**Calculation of maximum atomic spin moment and volume per atom for crystals of space group I-42m**

Below, 16 crystals of space group I-42m are listed together with their maximum atomic spin moment and volume per atom, which were obtained from PBE calculations in VASP.

\begin{tabular}{lrr}
\hline
crystal & max. spin moment of an atom (μB) & volume per atom (Å³) \\
\hline
Cr6Ni16Ge7 & 3.1 & 12.52 \\
V6Pd16Ge7 & 1.5 & 15.63 \\
MgCo4Ge6 & 0.0 & 15.04 \\
Cr6Be15Pd8 & 2.8 & 11.23 \\
La7Fe4Ni12 & 2.3 & 17.24 \\
CoMo8Si2Sb4 & 0.0 & 16.57 \\
SrCaRu2O6 & 1.3 & 12.08 \\
BaIn2Ni4Si4 & 0.0 & 16.98 \\
Fe2Co5NiPt8 & 2.9 & 13.59 \\
La3Mn4Pb4 & 2.7 & 25.12 \\
SrV12Mn16 & 3.1 & 13.00 \\
Zr2NbCo & 0.0 & 18.45 \\
FeCu2GeS4 & 3.1 & 18.75 \\
CoCu2SiTe4 & 1.8 & 26.27 \\
Y3Cr6Si2 & 2.6 & 17.51 \\
Ba4Fe2CuBi8 & 2.7 & 33.65 \\
\hline
\end{tabular}

Of all entries, Ba4Fe2CuBi8 has the largest volume per atom, at 33.65 Å³, while Cr6Be15Pd8 has the smallest, at 11.23 Å³. The values show no evident connection between the volume per atom and the maximum atomic spin moment. Although Zr2NbCo and FeCu2GeS4 have almost equal volumes per atom (18.45 Å³ and 18.75 Å³), their maximum atomic spin moments are clearly different, at 0.0 μB and 3.1 μB.